Elastic constant C33, shear modulus and elastic constant C12 across a set of crystals of four elements

For 17 crystals of four elements, the elastic constant C33, shear modulus and elastic constant C12 were calculated with PET-OMat-S using UPET, and the results are collected in the following table.

```json
[
  {"crystal": "CdPbTeSe", "structure": "P3m1", "C33 (GPa)": 37, "shear modulus (GPa)": 3, "C12 (GPa)": 27},
  {"crystal": "RbBa2PCl2", "structure": "P-6m2", "C33 (GPa)": 44, "shear modulus (GPa)": 10, "C12 (GPa)": 20},
  {"crystal": "Ti4CoNiRh2", "structure": "P4/mmm", "C33 (GPa)": 210, "shear modulus (GPa)": 26, "C12 (GPa)": 175},
  {"crystal": "Cd3CoAgPd3", "structure": "P4mm", "C33 (GPa)": 120, "shear modulus (GPa)": 30, "C12 (GPa)": 71},
  {"crystal": "NaYNi4Si2", "structure": "P-6m2", "C33 (GPa)": 70, "shear modulus (GPa)": 35, "C12 (GPa)": 67},
  {"crystal": "CoPt2Mo3Si3", "structure": "P3m1", "C33 (GPa)": 274, "shear modulus (GPa)": 37, "C12 (GPa)": 164},
  {"crystal": "HfVRu2O8", "structure": "P-4m2", "C33 (GPa)": 191, "shear modulus (GPa)": 42, "C12 (GPa)": 147},
  {"crystal": "Zr3Ta3NiGe2", "structure": "P-62m", "C33 (GPa)": 225, "shear modulus (GPa)": 71, "C12 (GPa)": 100},
  {"crystal": "HfFePdSi2", "structure": "I-4m2", "C33 (GPa)": 319, "shear modulus (GPa)": 77, "C12 (GPa)": 155},
  {"crystal": "LiZrSiP", "structure": "P4/nmm", "C33 (GPa)": 125, "shear modulus (GPa)": 78, "C12 (GPa)": 48},
  {"crystal": "ZrNb3Mo2C3", "structure": "P3m1", "C33 (GPa)": 354, "shear modulus (GPa)": 80, "C12 (GPa)": 110},
  {"crystal": "Sr2ZrHfO6", "structure": "P4/mmm", "C33 (GPa)": 323, "shear modulus (GPa)": 93, "C12 (GPa)": 121},
  {"crystal": "TiTa8AlC6", "structure": "P-6m2", "C33 (GPa)": 379, "shear modulus (GPa)": 114, "C12 (GPa)": 150},
  {"crystal": "Nb2W2CN", "structure": "P4mm", "C33 (GPa)": 553, "shear modulus (GPa)": 140, "C12 (GPa)": 198},
  {"crystal": "SiGe4SnN8", "structure": "R3m", "C33 (GPa)": 456, "shear modulus (GPa)": 154, "C12 (GPa)": 113},
  {"crystal": "NbW3CN3", "structure": "P3m1", "C33 (GPa)": 657, "shear modulus (GPa)": 165, "C12 (GPa)": 198},
  {"crystal": "Ta2Nb2CN2", "structure": "I-4m2", "C33 (GPa)": 583, "shear modulus (GPa)": 176, "C12 (GPa)": 96}
]
```

Among all entries, the highest shear modulus is found for Ta2Nb2CN2 and the lowest shear modulus for CdPbTeSe, with values of 176 GPa and 3 GPa respectively. In these crystals, a higher elastic constant C33 generally goes along with a higher shear modulus.

A counterexample is provided by CoPt2Mo3Si3, whose elastic constant C33 of 274 GPa is higher than the 125 GPa of LiZrSiP, while its shear modulus of 37 GPa is lower than that of LiZrSiP, which is 78 GPa. Separating the table into the 4 crystals that contain nitrogen and the rest gives mean values of the shear modulus of 159 GPa and 54 GPa respectively.